We ran PBE in VASP on 17 crystals of four elements. What came out is the formation energy, maximum atomic spin moment and volume per atom you see in the table.

```
crystal                formation energy (eV/atom)  max. spin moment of an atom (μB)  volume per atom (Å³)
YVCo3C (P6/mmm)                             −0.18                              0.00                 12.36
La5Ga15Co4Hg (I4mm)                         −0.49                              0.00                 19.79
TaBeNi3Mo (P-3m1)                           −0.24                              0.00                 12.12
V6Ga16Co6Rh (Fm-3m)                         −0.20                              0.21                 13.91
YGa3FeGe (I4mm)                             −0.40                              0.90                 18.05
Co2SeI2O (P4mm)                             −0.28                              0.92                 22.29
LuFe2GeC (Cmcm)                             −0.42                              0.98                 13.42
Zr3TaFe2B (Fd-3m)                           −0.19                              1.41                 16.72
LuFeGeSn3 (Cmmm)                            −0.15                              1.83                 22.16
La3YMn4Si4 (P4mm)                           −0.51                              2.00                 20.45
LaY3Mn4Si4 (P4mm)                           −0.56                              2.03                 19.12
CaLi3MnAs3 (R-3)                            −0.59                              2.19                 20.08
Au6Pt6WMo3 (I4mm)                            0.23                              2.26                 16.71
BaSr3Mn4O12 (P-6m2)                         −2.28                              2.69                 12.37
Sc3Mn2Cu4Si6 (Immm)                         −0.41                              2.93                 14.83
Zr6Mn7Ga8Sn8 (I4/mmm)                       −0.14                              3.00                 18.84
MnZn3Cd2O6 (P3m1)                           −1.24                              4.29                 14.05
```

The maximum atomic spin moment doesn't tell you much about the formation energy here. They aren't related in any clear way. Mean maximum atomic spin moment: 2.73 μB for the 7 crystals that contain manganese, 0.85 μB for the others.